Crystals that contain selenium, calculated density, formation energy, elastic constant C13 and maximum zone-centre phonon frequency without LO shift

This page collects calculated density, formation energy, elastic constant C13 and maximum zone-centre phonon frequency without LO shift for 9 crystals that contain selenium. The calculations used PET-OMat-S in UPET 0.3.1. Calculations of this kind do not show whether all of these crystals can be made. Some of them exist only on paper.

| crystal | density (g/cm³) | formation energy (eV/atom) | C13 (GPa) | max. phonon at Γ, no LO shift (cm⁻¹) |
|---|---|---|---|---|
| InAuTeSe (R3m) | 6.7 | -0.26 | 17 | 154 |
| CaLa4HgSe8 (I-4) | 6.3 | -1.71 | 28 | 181 |
| ZnSnTeSe (R3m) | 5.1 | -0.34 | 3 | 219 |
| Sc2Ni2SnSe (R3m) | 6.1 | -0.79 | 55 | 249 |
| MgHfAg2Se4 (P-3m1) | 6.0 | -0.64 | 41 | 252 |
| MgGeSeS (R3m) | 4.2 | -0.73 | 30 | 255 |
| Mg2ZnTeSe2 (P-3m1) | 5.0 | -0.78 | 35 | 264 |
| Mg5HgTe4Se2 (P3m1) | 4.2 | -0.83 | 24 | 298 |
| Mg5Zn3Se7S (R3m) | 3.7 | -1.06 | 30 | 362 |

The maximum zone-centre phonon frequency without LO shift and the density tend to move in opposite directions. Sc2Ni2SnSe and ZnSnTeSe go against this tendency. Sc2Ni2SnSe has the higher maximum zone-centre phonon frequency without LO shift (249 cm⁻¹ against 219 cm⁻¹), but its density is higher (6.1 g/cm³ against 5.1 g/cm³). Mg5Zn3Se7S has the highest maximum zone-centre phonon frequency without LO shift here (362 cm⁻¹). InAuTeSe has the lowest (154 cm⁻¹). MgHfAg2Se4 and MgGeSeS have nearly the same maximum zone-centre phonon frequency without LO shift, 252 cm⁻¹ and 255 cm⁻¹. Their density differs clearly: 6.0 g/cm³ against 4.2 g/cm³. 5 crystals in the table contain magnesium. Their mean maximum zone-centre phonon frequency without LO shift is 286 cm⁻¹, compared with 201 cm⁻¹ for the remaining ones.